# Calculated electron affinity, ionisation energy, mean nearest-neighbour distance and minimum direct gap for films with (001) faces

This table gives 21 films with (001) faces with their electron affinity, ionisation energy, mean nearest-neighbour distance and minimum direct gap, calculated in the unnamed code with r2SCAN.

```
crystal        crystal structure    film  electron affinity (eV)  ionisation energy (eV)  mean nearest-neighbour distance (Å)  minimum direct gap (eV)
HfGeO4(001)               I4_1/a  10.6 Å                    3.40                     7.9                                 1.83                      4.7
ScN(001)               rock salt   8.9 Å                    3.20                     3.6                                 2.18                      0.5
MoPbO4(001)               I4_1/a  12.0 Å                    4.35                     7.3                                 1.89                      3.0
GeO2(001)               P4_12_12  14.4 Å                    5.54                     8.3                                 1.72                      2.8
Na2Be2O3(001)             P2_1/c  12.3 Å                    1.19                     4.8                                 1.78                      3.7
Sr3SiO(001)                 Pnma  14.1 Å                    1.54                     1.8                                 2.64                      0.3
ThGeO4(001)               I4_1/a  11.5 Å                    2.51                     7.0                                 1.86                      4.5
TiO2(001)                   Pnma  18.1 Å                    3.82                     6.9                                 1.83                      3.2
Ag2SO3(001)               P2_1/c  14.1 Å                    3.46                     6.2                                 1.77                      3.0
BaO2(001)                 I4/mmm   3.4 Å                    1.28                     4.5                                 1.93                      3.3
SnO2(001)                   Pbcn   5.2 Å                    6.14                     7.6                                 2.00                      1.5
PbS(001)               rock salt  14.9 Å                    3.34                     4.4                                 2.83                      1.1
HfTe2(001)                 Fd-3m  11.3 Å                    5.01                     5.3                                 2.82                      0.3
ZrHfO4(001)              P-42_1m  19.3 Å                    1.73                     5.8                                 2.03                      4.1
RuP4(001)                    P-1  11.6 Å                    4.70                     5.1                                 2.22                      0.5
ZrSeO(001)                 P2_13   5.8 Å                    3.28                     5.5                                 2.16                      2.2
LiAgF4(001)               P2_1/c   8.1 Å                    7.72                     9.2                                 1.85                      1.5
Li9Bi2Sb(001)               Immm  14.0 Å                    2.82                     4.0                                 2.77                      1.2
In2MoO6(001)            P4_2/mnm   4.8 Å                    3.82                     5.4                                 1.96                      1.6
TaInO4(001)                 P2/c   7.8 Å                    3.65                     6.9                                 1.93                      3.2
NaIO4(001)                I4_1/a   8.5 Å                    5.75                     8.7                                 1.89                      2.9
```

- A larger electron affinity generally goes with a higher ionisation energy here, though not in every case.
- One exception: the electron affinity of RuP4(001) is larger than that of ThGeO4(001), 4.70 eV against 2.51 eV, yet its ionisation energy, 5.1 eV, is lower than 7.0 eV.
- Likewise, HfTe2(001) has a larger electron affinity than HfGeO4(001) (5.01 eV vs. 3.40 eV) but a lower ionisation energy (5.3 eV vs. 7.9 eV).
- HfGeO4(001) and PbS(001) have nearly equal electron affinity (3.40 eV, 3.34 eV) but clearly different ionisation energy (7.9 eV, 4.4 eV).
- Ionisation energy averages 7.7 eV over the 3 crystals that contain germanium and 5.7 eV over the remaining ones.